Calculated work function and net spin moment per atom of films that contain indium

We report calculated work function and net spin moment per atom for 12 films that contain indium. Calculations used PBE in VASP.

```
crystal             crystal structure                     film  work function (eV)  net moment per atom (μB)
In2Fe3Rh5(110)                      –  11 Å, In at the surface                 4.3                       1.3
Mn3Ga2InNi6(10-10)              P-3m1                   10.8 Å                 4.3                       1.1
In3Fe2(001)                         –  12 Å, Fe at the surface                 3.7                       0.9
MnAlInCu(110)                    P4mm                    6.3 Å                 4.4                       0.8
Ti9In2Sn(0001)                      –   7 Å, In at the surface                 4.3                       0.5
In5Mo2(001)                         –  13 Å, Mo at the surface                 4.2                       0.5
Ti2In5(001)                         –  13 Å, Ti at the surface                 3.5                       0.4
TiIn(11-20)                   WC type                    7.7 Å                 3.7                       0.3
InNi2(001)                          –   7 Å, Ni at the surface                 4.1                       0.2
Al3In2Co5Cu5(100)                   –   7 Å, In at the surface                 4.3                       0.2
Sc4V3In2N9(10-10)                   –   8 Å, In at the surface                 4.7                       0.1
Mg2Ti2InTlAg2(110)                  –  10 Å, In at the surface                 4.1                       0.1
```

The data give no consistent trend linking net spin moment per atom to work function.